## Computed band gaps across crystals of space group Pmmm

Set: 10 crystals of space group Pmmm. Quantities: band gaps. Source: HSE06 calculations in VASP 6.6.1. Structures come from an earlier relaxation with r2SCAN. The mean atomic mass is not a calculated result. It follows from the formula.

\begin{tabular}{lrr}
\hline
crystal & band gap (eV) & mean atomic mass (u) \\
\hline
Pb4Se3S & 0.8 & 137.22 \\
TaNb3O8 & 0.0 & 48.97 \\
ZrHfSi2O8 & 3.6 & 37.82 \\
Hg6Te3SeS2 & 0.0 & 144.12 \\
Si3SnO8 & 5.1 & 27.58 \\
TiSi3O8 & 2.7 & 21.68 \\
TaIrO4 & 0.0 & 72.86 \\
ZrTi3O8 & 3.2 & 30.23 \\
TaNbW2 & 0.0 & 160.38 \\
TiTaNb2O8 & 0.0 & 45.22 \\
\hline
\end{tabular}

Mean band gap: 3.8 eV for the 3 crystals that contain silicon, 0.6 eV for the others. In most cases, where the mean atomic mass is higher, the band gap is smaller. Pb4Se3S goes against this. Its mean atomic mass is higher than that of TiTaNb2O8 (137.22 u against 45.22 u). Yet its band gap is larger (0.8 eV against 0.0 eV).